For 12 crystals of space group I4/mmm that contain silicon I calculated Poisson's ratio and elastic constant C11 with PET-OMat-S. The runs were done in UPET, and the results are in the table.

| crystal | Poisson's ratio | C11 (GPa) |
|---|---|---|
| Co3Pt2Si10 | 0.3479 | 228.25 |
| ThRu2Si2 | 0.2717 | 278.44 |
| Co2RuSi6 | 0.3374 | 218.95 |
| Ni2Ir3Si10 | 0.3930 | 218.99 |
| WSi2 | 0.2028 | 374.73 |
| CoNi4Si10 | 0.3602 | 211.16 |
| Ir2RuSi6 | 0.3817 | 252.47 |
| Ni2Mo3Si10 | 0.2511 | 253.12 |
| TaNiSi2 | 0.3888 | 211.95 |
| ZrCo2Si2 | 0.2613 | 285.70 |
| VCo2Si2 | 0.3530 | 254.90 |
| ThFe2Si2 | 0.2461 | 271.79 |

The highest Poisson's ratio in the table belongs to Ni2Ir3Si10 (0.3930), the lowest to WSi2 (0.2028). Sorting by Poisson's ratio roughly reverses the order by elastic constant C11, with a higher Poisson's ratio usually meaning a lower elastic constant C11.

Compare Ni2Ir3Si10 with CoNi4Si10: Poisson's ratio 0.3930 against 0.3602, so Ni2Ir3Si10 has the higher Poisson's ratio. Its elastic constant C11, 218.99 GPa, is still higher than the 211.16 GPa of CoNi4Si10. A further exception is Ir2RuSi6 against Co2RuSi6. Ir2RuSi6 has 0.3817 for Poisson's ratio and Co2RuSi6 has 0.3374, so Ir2RuSi6 has the higher Poisson's ratio, while the elastic constant C11 of Ir2RuSi6 (252.47 GPa) is higher than that of Co2RuSi6 (218.95 GPa).